Table of volume per atom and density for crystals that contain osmium

Here 17 crystals that contain osmium are listed with volume per atom and density. These values were calculated in VASP with PBE. No calculation enters the mean atomic mass. It is fixed by the composition.

```json
[
  {"crystal": "Al2OsN3", "structure": "R-3m", "volume per atom (Å³)": 11.3, "density (g/cm³)": 7.00, "mean atomic mass (u)": 47.70},
  {"crystal": "Ba3Os", "structure": "Cu3Au type", "volume per atom (Å³)": 35.2, "density (g/cm³)": 7.09, "mean atomic mass (u)": 150.56},
  {"crystal": "La2Os", "structure": "CdI2 type", "volume per atom (Å³)": 34.1, "density (g/cm³)": 7.61, "mean atomic mass (u)": 156.02},
  {"crystal": "Al3Os", "structure": "P4/mmm", "volume per atom (Å³)": 14.5, "density (g/cm³)": 7.77, "mean atomic mass (u)": 67.79},
  {"crystal": "NaOs2H6", "structure": "F-43m", "volume per atom (Å³)": 9.3, "density (g/cm³)": 8.09, "mean atomic mass (u)": 45.50},
  {"crystal": "KOs3", "structure": "P6_3/mmc", "volume per atom (Å³)": 26.9, "density (g/cm³)": 9.39, "mean atomic mass (u)": 152.45},
  {"crystal": "CuOsB3", "structure": "R-3c", "volume per atom (Å³)": 9.9, "density (g/cm³)": 9.63, "mean atomic mass (u)": 57.24},
  {"crystal": "Ti2CdOs2", "structure": "P4/mmm", "volume per atom (Å³)": 18.8, "density (g/cm³)": 10.39, "mean atomic mass (u)": 117.72},
  {"crystal": "AlGaOs", "structure": "I4mm", "volume per atom (Å³)": 14.2, "density (g/cm³)": 11.16, "mean atomic mass (u)": 95.64},
  {"crystal": "TbOsB", "structure": "P6_3/mmc", "volume per atom (Å³)": 16.7, "density (g/cm³)": 11.95, "mean atomic mass (u)": 119.99},
  {"crystal": "TmOsH", "structure": "Cmmm", "volume per atom (Å³)": 15.6, "density (g/cm³)": 12.78, "mean atomic mass (u)": 120.06},
  {"crystal": "NbAuOs3", "structure": "cubic perovskite", "volume per atom (Å³)": 21.1, "density (g/cm³)": 13.56, "mean atomic mass (u)": 172.11},
  {"crystal": "CsOs3", "structure": "Cu3Au type", "volume per atom (Å³)": 17.8, "density (g/cm³)": 16.45, "mean atomic mass (u)": 175.90},
  {"crystal": "LaOs3", "structure": "Cu3Au type", "volume per atom (Å³)": 17.8, "density (g/cm³)": 16.52, "mean atomic mass (u)": 177.40},
  {"crystal": "Os2Si", "structure": "I4/mmm", "volume per atom (Å³)": 13.5, "density (g/cm³)": 16.80, "mean atomic mass (u)": 136.18},
  {"crystal": "BeOs3", "structure": "Cu3Au type", "volume per atom (Å³)": 13.4, "density (g/cm³)": 17.98, "mean atomic mass (u)": 144.93},
  {"crystal": "Au2Os", "structure": "P6/mmm", "volume per atom (Å³)": 16.9, "density (g/cm³)": 19.14, "mean atomic mass (u)": 194.72}
]
```

A larger volume per atom mostly goes with a higher mean atomic mass. This is a tendency, not a strict rule. Compare Ba3Os with Au2Os. The volume per atom of Ba3Os is larger: 35.2 Å³ against 16.9 Å³. The mean atomic mass of Ba3Os is lower: 150.56 u against 194.72 u. The tendency also fails for Ti2CdOs2 and BeOs3. Ti2CdOs2 has the larger volume per atom, with 18.8 Å³ compared with 13.4 Å³. Its mean atomic mass of 117.72 u is nonetheless lower than the value of 144.93 u for BeOs3. Compare TbOsB and Au2Os. Their volume per atom is almost equal: 16.7 Å³ and 16.9 Å³. Their mean atomic mass is not: 119.99 u and 194.72 u. The volume per atom is largest for Ba3Os (35.2 Å³). It is smallest for NaOs2H6 (9.3 Å³).